VASP 6.6.1 calculations at the PBEsol level gave the mean nearest-neighbour distance and formation energy of the 6 crystals that contain carbon listed here. Mean atomic masses are taken from the formula and were not calculated.

| crystal | mean atomic mass (u) | mean nearest-neighbour distance (Å) | formation energy (eV/atom) |
|---|---|---|---|
| VTlC2 (R3m) | 70 | 1.961 | 0.99 |
| Zr2TaSi3C6 (P3m1) | 43 | 1.978 | −0.04 |
| Hf5CN4 (R-3m) | 96 | 2.248 | −1.81 |
| Hf4TaC5 (R-3m) | 95 | 2.272 | −0.98 |
| ZrTa6C7 (C2/m) | 90 | 2.217 | −0.72 |
| Si6GeC3 (R3m) | 28 | 1.963 | 0.29 |

The largest mean nearest-neighbour distance belongs to Hf4TaC5, the smallest to VTlC2. Where the mean nearest-neighbour distance is larger, the formation energy is mostly lower. Compare Hf4TaC5 and Hf5CN4: the mean nearest-neighbour distance is 2.272 Å against 2.248 Å, the formation energy −0.98 eV/atom against −1.81 eV/atom, so Hf4TaC5 combines a larger mean nearest-neighbour distance with a formation energy that is higher.